The band gaps of 14 crystals of two elements follow. They were calculated with the unnamed code, using PBE+D4. Mean atomic mass comes from the chemical formula alone, not from the calculations.

```
crystal               band gap (eV)  mean atomic mass (u)
InSb (zinc blende)              0.0                 118.3
PtAl2 (fluorite)                0.0                  83.0
Sb2Te3 (tetradymite)            0.1                 125.3
InP (zinc blende)               0.6                  72.9
InI (Cmcm)                      1.2                 120.9
GeO2 (rutile)                   1.4                  34.9
GaP (zinc blende)               1.6                  50.3
Mg2C3 (Pnnm)                    1.6                  16.9
Ge3N4 (P6_3/m)                  2.0                  39.1
GeS2 (I-42d)                    2.2                  45.6
Ga2O3 (corundum)                2.7                  37.5
MgO (zinc blende)               3.6                  20.2
Al2O3 (C2/m)                    4.6                  20.4
SrF2 (fluorite)                 6.9                  41.9
```

The mean atomic mass and the band gap tend to move in opposite directions. A higher mean atomic mass usually comes with a smaller band gap. Compare SrF2 and Mg2C3. The mean atomic mass of SrF2 is higher: 41.9 u against 16.9 u. But its band gap is larger: 6.9 eV against 1.6 eV.

PBE+D4 tends to underestimate band gaps compared with measurement.